**Films with (11-20) faces that contain copper: mean nearest-neighbour distance and surface energy**

For 16 films with (11-20) faces that contain copper, the table gives the mean nearest-neighbour distance and surface energy that UPET yields at the PET-MAD-S 1.6 level.

\begin{tabular}{lrrrr}
\hline
crystal & crystal structure & film & mean nearest-neighbour distance (Å) & surface energy (J/m²) \\
\hline
CuAuSn2(11-20) & P-3m1 & 4.3 Å & 2.599 & 0.763 \\
SrCuAs(11-20) & P6\_3/mmc & 6.3 Å & 2.592 & 1.007 \\
Al3CuAg(11-20) & P3m1 & 4.3 Å & 2.560 & 0.984 \\
CuAg(11-20) & R-3m & 5.5 Å & 2.549 & 1.260 \\
CdCu2Sn(11-20) & P-6m2 & 8.4 Å & 2.549 & 0.925 \\
AlCu(11-20) & WC type & 6.9 Å & 2.479 & 1.348 \\
AlCuTe2(11-20) & R-3m & 8.0 Å & 2.475 & 0.085 \\
Al4CuPt(11-20) & R-3m & 8.2 Å & 2.459 & 1.447 \\
InCuSe2(11-20) & R3m & 4.2 Å & 2.438 & 0.306 \\
LiCuBrCl(11-20) & P3m1 & 7.8 Å & 2.310 & 0.118 \\
CuAgCl2(11-20) & P3m1 & 7.9 Å & 2.292 & 0.058 \\
GaCuSeS(11-20) & P3m1 & 3.9 Å & 2.272 & 0.205 \\
LaCuO2(11-20) & R-3m & 3.8 Å & 1.883 & 0.774 \\
CuScO2(11-20) & P6\_3/mmc & 8.1 Å & 1.877 & 1.291 \\
AlInCu2O4(11-20) & P-3m1 & 7.8 Å & 1.873 & 0.946 \\
Al2CuSiN4(11-20) & P-6m2 & 7.9 Å & 1.810 & 1.703 \\
\hline
\end{tabular}

- The surface energy reaches its maximum for Al2CuSiN4(11-20) (1.703 J/m²) and its minimum for CuAgCl2(11-20) (0.058 J/m²).
- Sorting by the surface energy leaves the mean nearest-neighbour distance without any clear pattern.
- The surface energy barely separates CuAuSn2(11-20) (0.763 J/m²) from LaCuO2(11-20) (0.774 J/m²), yet their mean nearest-neighbour distance differs clearly, at 2.599 Å and 1.883 Å.